For 12 crystals that contain copper, the table gives the minimum direct gaps as calculated with LAK using VASP. Relaxation of the crystal structures was done first, with r2SCAN. Mean atomic masses come from the chemical formulas, not from the calculations.

```
crystal     structure  minimum direct gap (eV)  mean atomic mass (u)
LaCuO2           R-3m                     2.88                  58.6
GaCuO2       P6_3/mmc                     2.42                  41.3
CsCuCl2        P4/nmm                     2.28                  66.8
GaInCu2O4        C2/m                     1.22                  47.0
ZrCdCu2Se4      I-42m                     1.20                  80.8
GaCuS2       P6_3/mmc                     1.16                  49.3
TiCdCu2Se4      I-42m                     0.93                  75.4
ZnCu2O4      I4_1/amd                     0.89                  36.6
ZnCu2GeSe4      I-42m                     0.38                  72.6
Cu2ZnSnSe4        I-4                     0.37                  78.4
ZnCu2GeTe4        I-4                     0.36                  96.9
GaCuSiO4         C2/m                     0.35                  32.2
```

No clear link between the minimum direct gap and the mean atomic mass appears in these data. Whether each of these crystals can be made is not settled by such calculations. Some of them exist only on paper.